This table collects calculated volume per atom, formation energy, minimum direct gap and effective hole mass for 7 crystals of space group I4mm. The calculations used r2SCAN+rVV10 and were carried out in the unnamed code.

```
crystal,volume per atom (Å³),formation energy (eV/atom),minimum direct gap (eV),hole mass (mₑ)
CdGePb2O4,17.4,-1.084,0.86,2.29
MgCdPb2O4,17.5,-1.421,0.63,1.10
ZnCdPb2O4,17.2,-1.113,0.52,0.97
ZrTiGe2O6,13.2,-2.392,2.89,0.65
YScInN3,12.9,-1.386,1.05,0.40
Sr2Ca2BiSbO,27.8,-1.863,1.22,0.27
BaSrCa2Sb2O,28.8,-1.918,0.94,0.25
```

The formation energy ranges from -2.392 eV/atom for ZrTiGe2O6 to -1.084 eV/atom for CdGePb2O4. As a rule, the formation energy falls as the minimum direct gap rises, although individual crystals deviate. CdGePb2O4 is an exception to this: its minimum direct gap is larger than that of MgCdPb2O4 (0.86 eV against 0.63 eV), yet its formation energy is higher (-1.084 eV/atom against -1.421 eV/atom).